Each row holds one of 7 crystals that contain palladium, together with its effective hole mass and minimum direct gap. The values come from PBEsol calculations run in FLEUR MaX-R8.1. The geometries come from an earlier relaxation with r2SCAN.

```
crystal      structure  hole mass (mₑ)  minimum direct gap (eV)
ThPdSn    half-Heusler             0.3                     0.46
HfPdGe    half-Heusler             0.4                     1.48
ZrPdGe    half-Heusler             0.5                     1.22
LiHfAlPd         F-43m             0.7                     1.30
TiPdGe    half-Heusler             0.8                     1.48
LiZrAlPd         F-43m             0.9                     1.02
LiTiAlPd         F-43m             1.2                     1.22
```

Along TiPdGe 1.48 eV, ZrPdGe 1.22 eV, HfPdGe 1.48 eV, where one element moves down its group of the periodic table, the minimum direct gap follows no single direction. In this table, minimum direct gap and effective hole mass show no clear relation. For the crystals that contain germanium, 3 in number, the mean minimum direct gap is 1.39 eV. The rest come to 1.00 eV.